## Crystals of two elements: densities of states near the Fermi level

This table covers 8 crystals of two elements. Its columns hold the densities of states near the Fermi level, which we obtain from revPBE calculations in SIESTA 5.4.2. All structures here are relaxed beforehand with PBEsol. Unlike the other columns, the mean atomic mass is not a calculated result but follows from the formula.

| crystal | DOS within 0.2 eV of the Fermi level (states/eV per atom) | mean atomic mass (u) |
|---|---|---|
| Al2N (I4_1/amd) | 0.39 | 22.66 |
| MnO2 (P4_2/mnm) | 0.19 | 28.98 |
| TiB (Pnma) | 0.49 | 29.34 |
| WP2 (Cmc2_1) | 0.18 | 81.93 |
| HfN (NiAs type) | 0.25 | 96.25 |
| LaSn2 (Cmmm) | 0.49 | 125.44 |
| W2N (I4_1/amd) | 0.57 | 127.23 |
| AuPd2 (Cmcm) | 1.18 | 136.60 |

Where the density of states near the Fermi level is higher, the mean atomic mass tends to be higher too. Compare Al2N and WP2. The density of states near the Fermi level of Al2N is higher, 0.39 states/eV per atom against 0.18 states/eV per atom, but its mean atomic mass is lower: 22.66 u against 81.93 u. Of all entries, AuPd2 shows the highest density of states near the Fermi level (1.18 states/eV per atom), while WP2 shows the lowest density of states near the Fermi level (0.18 states/eV per atom).